Using the unnamed code at the r2SCAN+rVV10 level, we computed the maximum atomic spin moment and band gap of 6 crystals of space group P-1. The table collects these results.

| crystal | max. spin moment of an atom (μB) | band gap (eV) |
|---|---|---|
| TiVMo2S8 | 1.047 | 0.0 |
| Ba2LaRuO6 | 1.812 | 1.0 |
| CoAuH4O4 | 1.885 | 0.0 |
| VMnSn2Se8 | 3.499 | 0.0 |
| MgMnW2O8 | 4.233 | 1.6 |
| MnSb2F12 | 4.247 | 2.5 |

- No crystal in the table exceeds MnSb2F12 in maximum atomic spin moment (4.247 μB), and none falls below TiVMo2S8 (1.047 μB).
- Compare the maximum atomic spin moment with the band gap: where one is larger, the other is usually larger too.
- The tendency does not hold for VMnSn2Se8 and Ba2LaRuO6. The maximum atomic spin moment of VMnSn2Se8 is larger, 3.499 μB against 1.812 μB, but its band gap, 0.0 eV, is smaller than that of Ba2LaRuO6, 1.0 eV.
- If we take only the 3 crystals that contain manganese, we find a mean maximum atomic spin moment of 3.993 μB, compared with 1.581 μB for all others.